**Computed transverse speed of sound, density and mean nearest-neighbour distance for crystals that contain indium**

Calculations with PBE in CP2K 2026.2 gave the transverse speed of sound, density and mean nearest-neighbour distance of 16 crystals that contain indium, which are collected in the table below. The column of mean atomic mass followed from the formula alone and was not part of the calculated results. The volumes obtained with PBE were likely slightly larger than measured values, which made the densities slightly too low.

```
crystal             transverse speed of sound (km/s)  mean atomic mass (u)  density (g/cm³)  mean nearest-neighbour distance (Å)
InAuSn2 (P-3m1)                                 1.20                   137              8.2                                2.935
GaIn2BiO6 (R3)                                  2.58                    60              7.5                                2.116
LaIn2Sn (P4/mmm)                                1.84                   122              7.2                                3.342
LaIn3 (Cu3Au type)                              1.94                   121              7.2                                3.403
InBN2 (P-4m2)                                   4.17                    38              6.2                                1.798
In3AsN2 (I-4m2)                                 2.11                    75              6.1                                2.307
InSbAsN (P3m1)                                  1.83                    81              5.7                                2.381
InP (rock salt)                                 2.54                    73              5.7                                2.777
GaIn2Sb2N (P3m1)                                1.88                    93              5.6                                2.460
CsInPb2F6 (R3)                                  1.27                    78              5.6                                2.507
GaIn2Sb2As (Imm2)                               2.08                   103              5.3                                2.666
In4Sb2AsP (P3m1)                                2.01                   101              5.2                                2.722
InBSbP (P3m1)                                   2.94                    70              5.1                                2.224
In3SbP2 (I-4m2)                                 2.27                    88              4.9                                2.660
Al2GaInSb4 (I-42m)                              2.38                    91              4.7                                2.720
Al3InSb4 (P-43m)                                2.45                    85              4.5                                2.728
```

Of the crystals in the table, InBN2 had the highest transverse speed of sound, at 4.17 km/s, and InAuSn2 the lowest, at 1.20 km/s. The table showed a tendency for the transverse speed of sound to be lower in crystals where the mean atomic mass was higher. Compared with CsInPb2F6, GaIn2Sb2As had a higher mean atomic mass, 103 u against 78 u, and yet a higher transverse speed of sound, 2.08 km/s against 1.27 km/s, contrary to the tendency.